Listed below are 11 crystals of space group P4/mmm that contain nitrogen together with their elastic constant C13 and elastic constant C44, as obtained from calculations with PBEsol in VASP 6.6.1.

<table>
<tr><th>crystal</th><th>C13 (GPa)</th><th>C44 (GPa)</th></tr>
<tr><td>Ti2CN</td><td>126.60</td><td>199</td></tr>
<tr><td>Hf2CN</td><td>108.38</td><td>185</td></tr>
<tr><td>LuTiN2</td><td>96.69</td><td>166</td></tr>
<tr><td>Zr2CN</td><td>108.91</td><td>164</td></tr>
<tr><td>Hf3TiN4</td><td>113.38</td><td>132</td></tr>
<tr><td>Ca2MgSbN</td><td>39.51</td><td>66</td></tr>
<tr><td>Sc2InBN4</td><td>57.81</td><td>65</td></tr>
<tr><td>Li5MoP2N</td><td>29.51</td><td>61</td></tr>
<tr><td>BaNa2NCl</td><td>11.52</td><td>16</td></tr>
<tr><td>Cu2AgN</td><td>45.71</td><td>12</td></tr>
<tr><td>KN3</td><td>10.66</td><td>0</td></tr>
</table>

The highest elastic constant C44 in the table belongs to Ti2CN (199 GPa), whereas the lowest elastic constant C44 is found for KN3 (0 GPa). In general, the elastic constant C44 is higher where the elastic constant C13 is higher. A counterexample is provided by Hf3TiN4 and Hf2CN. The former has the higher elastic constant C13, 113.38 GPa as opposed to 108.38 GPa, but the lower elastic constant C44, 132 GPa as opposed to 185 GPa. Separating out the 3 crystals that contain carbon gives a mean elastic constant C44 of 183 GPa for this subset and 65 GPa for the others. The series Ti2CN 199 GPa, Zr2CN 164 GPa, Hf2CN 185 GPa replaces one element by successive members further down the same group. The elastic constant C44 neither rises nor falls consistently over these steps.